# Calculated density of states near the Fermi level and density of crystals of space group P4/mmm

We report calculated density of states near the Fermi level and density for 11 crystals of space group P4/mmm. Calculations used PW91 in SIESTA 5.4.2.

\begin{tabular}{lrr}
\hline
crystal & DOS within 0.2 eV of the Fermi level (states/eV per atom) & density (g/cm³) \\
\hline
WClO2 & 0.40 & 5.848 \\
InCu & 0.35 & 8.237 \\
InAg & 0.35 & 8.640 \\
BaAl2PbO6 & 0.70 & 6.984 \\
SrAl2PbO6 & 0.71 & 6.584 \\
InAu & 0.40 & 11.892 \\
Sr2NbRuO6 & 0.25 & 5.944 \\
LaTiSO2 & 0.39 & 5.420 \\
Ba2HfReO6 & 0.26 & 8.696 \\
TiGa & 0.72 & 6.171 \\
TiCu & 1.30 & 6.492 \\
\hline
\end{tabular}

Among the listed crystals, density of states near the Fermi level is highest for TiCu (1.30 states/eV per atom) and lowest for Sr2NbRuO6 (0.25 states/eV per atom). Density varies independently of density of states near the Fermi level across the listed crystals, as far as the table shows. Mean density of states near the Fermi level: 0.80 states/eV per atom for the 3 crystals that contain titanium, 0.43 states/eV per atom for the rest.